# Crystals that contain beryllium: band gap and mean nearest-neighbour distance

The table holds calculated band gap and mean nearest-neighbour distance for 10 crystals that contain beryllium. All runs used MS2 in VASP.

| crystal | structure | band gap (eV) | mean nearest-neighbour distance (Å) |
|---|---|---|---|
| BeO | wurtzite | 8.2 | 1.641 |
| BeO | zinc blende | 7.4 | 1.641 |
| CsRbNa2Be2F8 | P3 | 6.8 | 1.845 |
| RbNaBeF4 | P6_3 | 6.7 | 1.829 |
| BeS | zinc blende | 3.6 | 2.098 |
| ZnBeS2 | R3m | 3.2 | 2.154 |
| BeNi | CsCl type | 0.0 | 2.233 |
| BeAlNi2 | Heusler | 0.0 | 2.372 |
| BeAu | CsCl type | 0.0 | 2.531 |
| BePd | CsCl type | 0.0 | 2.424 |

On the whole, a larger mean nearest-neighbour distance mostly comes with a smaller band gap here. Compare CsRbNa2Be2F8 with RbNaBeF4: CsRbNa2Be2F8 has the larger mean nearest-neighbour distance (1.845 Å versus 1.829 Å), but a band gap (6.8 eV) that is larger than that of RbNaBeF4 (6.7 eV).